# Crystals of two elements, density, formation energy and mean nearest-neighbour distance from calculation

For 11 crystals of two elements, density, formation energy and mean nearest-neighbour distance were computed at the SevenNet-0+D3(BJ) level using SevenNet and are summarized in the table. The mean atomic masses listed are formula-based values, not calculation results.

| crystal | density (g/cm³) | mean atomic mass (u) | formation energy (eV/atom) | mean nearest-neighbour distance (Å) |
|---|---|---|---|---|
| CaF2 (Pnma) | 3.5 | 26.0 | -3.95 | 2.322 |
| HfO2 (P4_2/mnm) | 9.3 | 70.2 | -3.62 | 2.086 |
| TiO2 (P4_2/nmc) | 4.5 | 26.6 | -3.02 | 1.903 |
| SiO2 (Pbcn) | 4.3 | 20.0 | -2.71 | 1.768 |
| GeO2 (rutile) | 6.0 | 34.9 | -1.76 | 1.894 |
| LiBr (zinc blende) | 3.0 | 43.4 | -1.74 | 2.509 |
| Sb2O3 (Pccn) | 6.0 | 58.3 | -1.42 | 2.030 |
| SnO2 (P6_222) | 3.6 | 50.2 | -1.29 | 1.940 |
| GaSe (P-6m2) | 5.0 | 74.3 | -0.58 | 2.459 |
| SnS2 (P6_3mc) | 4.5 | 60.9 | -0.54 | 2.580 |
| ZnTe (wurtzite) | 5.7 | 96.5 | -0.40 | 2.636 |

ZnTe has the highest formation energy in the table (-0.40 eV/atom), and CaF2 has the lowest formation energy (-3.95 eV/atom). The data show a general trend of formation energy rising with mean atomic mass. Compared with LiBr, HfO2 has a higher mean atomic mass (70.2 u against 43.4 u), while its formation energy is lower (-3.62 eV/atom against -1.74 eV/atom).